## Computed values for crystals that contain arsenic: band gaps

Below, the band gaps of 11 crystals that contain arsenic are shown. These values were obtained from r2SCAN+rVV10 calculations in the unnamed code. For the structures, an earlier relaxation with r2SCAN was used. The mean atomic mass is fixed by the formula. It is not obtained from the calculations.

```
crystal     structure  band gap (eV)  mean atomic mass (u)
Al3GaAsP3          Cm          1.840                 39.81
CdPbAsP            Cc          0.000                106.38
Al2In2As3P       Fmm2          1.380                 67.42
Al2Ga3As5         R3m          1.267                 63.77
Nb8As3P5           Cm          0.000                 70.18
FeAsSe         P2_1/c          0.562                 69.91
GaNiPdAs       Pmn2_1          0.000                 77.44
Ga2SbAs           R3m          0.000                 84.03
Al2In3As5         R3m          0.696                 77.30
Al2In2As3P       Amm2          1.350                 67.42
AlGa4As5          R3m          1.111                 68.05
```

The crystals that contain aluminium number 6. A mean band gap of 1.274 eV is found for them, against 0.112 eV for the rest. Crystals with a higher mean atomic mass mostly have a smaller band gap. This is a tendency, not a strict rule. One exception is Al2In2As3P (Fmm2) compared with Al2Ga3As5: Al2In2As3P (Fmm2) has the higher mean atomic mass of the two (67.42 u against 63.77 u), yet its band gap is larger (1.380 eV against 1.267 eV).